Each row is one of 14 point defects in crystals that contain tellurium, and the columns give its maximum shift of a host atom and outward shift of the neighbours as calculated with SevenNet-l3i5+D3(BJ) using SevenNet.

| crystal | crystal structure | defect | max. shift of a host atom (Å) | mean outward shift of neighbours (Å) |
|---|---|---|---|---|
| WMoTeSe3 | P3m1 | Te-on-Se antisite (site 2 of 3), cell of 24 atoms | 0.05 | 0.047 |
| BiSb3Te4Se2 | R3m | Sb-on-Se antisite (6-fold site), cell of 30 atoms | 0.10 | 0.039 |
| BiSbTeSe2 | R3m | Sb-on-Te antisite, cell of 35 atoms | 0.10 | -0.057 |
| Mo2TeSeS2 | P3m1 | Mo vacancy (next to 3 S and 3 Se), cell of 23 atoms | 0.10 | -0.029 |
| Bi4Te3S3 | R3m | Bi-on-Te antisite (site 1 of 3), cell of 30 atoms | 0.11 | -0.103 |
| BiSbTe2Se | P1 | Bi-on-Se antisite (3-fold site), cell of 30 atoms | 0.17 | 0.003 |
| GaIn3Te2Se2 | P3m1 | In-on-Te antisite (next to 3 Ga), cell of 32 atoms | 0.20 | -0.194 |
| Cs2TeCl6 | Fm-3m | Cl vacancy, cell of 35 atoms | 0.24 | -0.086 |
| WMoTe2S2 | P-6m2 | S vacancy, cell of 23 atoms | 0.26 | 0.093 |
| BiSb3Te3Se3 | R3m | Te vacancy (site 3 of 3), cell of 29 atoms | 0.28 | -0.037 |
| Na5AgTeO2 | P4/mmm | O vacancy, cell of 35 atoms | 0.28 | -0.283 |
| Zn6Te3Se2S | Pm | Zn vacancy (site 3 of 6), cell of 23 atoms | 0.35 | -0.300 |
| Zn2TeSe | R3m | Zn vacancy (next to 1 Se and 3 Te), cell of 27 atoms | 0.36 | -0.313 |
| Cd6TeSe5 | R3 | Se vacancy (site 3 of 3), cell of 23 atoms | 0.83 | -0.435 |

The maximum shift of a host atom ranges from 0.05 Å for the Te-on-Se antisite in WMoTeSe3 up to 0.83 Å for the Se vacancy in Cd6TeSe5. Crystals with a larger maximum shift of a host atom mostly have a smaller outward shift of the neighbours. The Sb-on-Te antisite in BiSbTeSe2 and the S vacancy in WMoTe2S2 break the rule: the S vacancy in WMoTe2S2 has a larger maximum shift of a host atom (0.26 Å against 0.10 Å) and still a larger outward shift of the neighbours (0.093 Å against -0.057 Å).